Calculated band gaps of crystals that contain aluminium

Calculations with PBE in CP2K supply the band gaps of 13 crystals that contain aluminium, and these values make up the table below. All structures entered the calculations in the form obtained from an earlier relaxation with PBEsol. The mean atomic mass is given for reference. It is determined by the formula rather than by the calculations.

\begin{tabular}{lrrr}
\hline
crystal & structure & mean atomic mass (u) & band gap (eV) \\
\hline
Sc2Al5InO12 & R3 & 26.6 & 4.26 \\
SrTiAl2O6 & P4/mmm & 28.5 & 0.39 \\
ScAl2InO6 & R3 & 31.0 & 3.51 \\
SrAl2SnO6 & R32 & 35.6 & 0.79 \\
Sc2AlInN4 & R-3m & 36.0 & 1.37 \\
YScAl2In2N6 & P3m1 & 41.8 & 1.44 \\
MnAl2Co & P4/mmm & 42.0 & 0.00 \\
Sc2AlIn3N6 & Cm & 45.4 & 1.31 \\
Al10Sb5As2P3 & Pm & 56.1 & 0.64 \\
Al8Co3Ru5 & Pmmm & 56.1 & 0.00 \\
Al2NiPt & P2\_1 & 76.9 & 0.00 \\
Al2CuPt & P3m1 & 78.1 & 0.00 \\
ZnAl3Pd2Pt2 & Fmm2 & 93.7 & 0.00 \\
\hline
\end{tabular}

In most cases, the crystals whose band gap is larger are those whose mean atomic mass is lower. Consider, as a counterexample, YScAl2In2N6 and SrTiAl2O6. The band gap is 1.44 eV for YScAl2In2N6 and 0.39 eV for SrTiAl2O6, whereas the mean atomic mass is 41.8 u and 28.5 u, so the mean atomic mass of YScAl2In2N6 is higher despite its larger band gap. If we separate the 5 crystals that contain indium from the rest, we find a mean band gap of 2.38 eV for them and of 0.23 eV for the others.